For each of 11 crystals of space group Amm2, the table gives mean nearest-neighbour distance and formation energy. These are r2SCAN results obtained with GPAW 26.7.0.

```json
[
  {"crystal": "Ta3B2C", "mean nearest-neighbour distance (Å)": 1.968, "formation energy (eV/atom)": -0.4096},
  {"crystal": "PbTiO3", "mean nearest-neighbour distance (Å)": 1.977, "formation energy (eV/atom)": -2.5188},
  {"crystal": "Ba2ScTaO6", "mean nearest-neighbour distance (Å)": 2.151, "formation energy (eV/atom)": -3.4199},
  {"crystal": "Ta2NbVN4", "mean nearest-neighbour distance (Å)": 2.171, "formation energy (eV/atom)": -1.2986},
  {"crystal": "TiAl2CoNi2", "mean nearest-neighbour distance (Å)": 2.423, "formation energy (eV/atom)": -0.4298},
  {"crystal": "TaRe2WP4", "mean nearest-neighbour distance (Å)": 2.445, "formation energy (eV/atom)": -0.4350},
  {"crystal": "Pd4Pt2Si3", "mean nearest-neighbour distance (Å)": 2.449, "formation energy (eV/atom)": -0.7030},
  {"crystal": "CaLaAuSi3", "mean nearest-neighbour distance (Å)": 2.644, "formation energy (eV/atom)": -0.7218},
  {"crystal": "Y3Sc3FeP2", "mean nearest-neighbour distance (Å)": 2.764, "formation energy (eV/atom)": -0.7309},
  {"crystal": "Rb6SbPTe8", "mean nearest-neighbour distance (Å)": 2.969, "formation energy (eV/atom)": -0.7943},
  {"crystal": "CsSnIBr2", "mean nearest-neighbour distance (Å)": 3.174, "formation energy (eV/atom)": -1.3859}
]
```

In this table, mean nearest-neighbour distance does not follow formation energy in any clear way.